## Minimum direct gaps across a set of crystals that contain aluminium

We have now calculated the minimum direct gaps for 13 crystals that contain aluminium, using HSE06 in the unnamed plane-wave code, and the results are collected in the table. Before these calculations, we relaxed all structures with PBEsol. The mean atomic mass is not a calculated result. It follows directly from the formula.

```
crystal       structure  minimum direct gap (eV)  mean atomic mass (u)
InAlSb2            P3m1                    1.181                    96
Al6Sb3As2P           Pm                    1.221                    59
Al5B2Sb2As5         R3m                    1.510                    55
Al2Ga3As5           R3m                    1.777                    64
AlGa4InAs2P4         Cm                    2.144                    58
AlInCu2O4          C2/m                    2.643                    42
Ga3AlN4            P3m1                    3.630                    37
LaScAl2O6         I-42m                    4.699                    33
TaAlO4             Pbcn                    5.036                    45
LaLuAl2O6         I-42m                    5.396                    46
LaAl2GaO6            R3                    5.801                    36
AlGaO3              R-3                    6.075                    29
AlHO2              Pa-3                    7.311                    15
```

The minimum direct gap ranges from 1.181 eV for InAlSb2 up to 7.311 eV for AlHO2. On the whole, the mean atomic mass goes down as the minimum direct gap goes up, although some crystals may not fit the trend. A case that breaks the pattern is LaLuAl2O6 next to Ga3AlN4. Its minimum direct gap is larger, 5.396 eV compared with 3.630 eV, and still its mean atomic mass is higher, 46 u compared with 37 u.